## Crystals that contain oxygen, effective electron mass and elastic constant C12

Here are 13 crystals that contain oxygen. Their effective electron mass and elastic constant C12 were calculated with PBE in VASP.

| crystal | electron mass (mₑ) | C12 (GPa) |
|---|---|---|
| Mg2ZrSnO6 (P4/mmm) | 0.257 | 149 |
| SnSiO4 (P-42_1m) | 0.262 | 138 |
| CdAl2O4 (spinel) | 0.293 | 148 |
| Sr2HfPbO6 (Fm-3m) | 0.310 | 74 |
| Ca2ZrPbO6 (P4/mmm) | 0.313 | 121 |
| YGaO3 (P6_3/mmc) | 0.348 | 106 |
| AlGaAg2O4 (P-3m1) | 0.365 | 82 |
| LuBiO3 (P3m1) | 0.391 | 135 |
| Ba2TiSnO6 (Fm-3m) | 0.464 | 91 |
| Y2Te2O (P-6m2) | 0.484 | 51 |
| Li2TaSbO6 (R3) | 0.683 | 47 |
| Sr2HfTiO6 (P4mm) | 0.705 | 102 |
| CO2 (P4_12_12) | 1.015 | 23 |

A larger effective electron mass usually goes with a lower elastic constant C12. Compare LuBiO3 and Sr2HfPbO6: the effective electron mass of LuBiO3 is larger (0.391 mₑ against 0.310 mₑ), while its elastic constant C12 is higher (135 GPa against 74 GPa).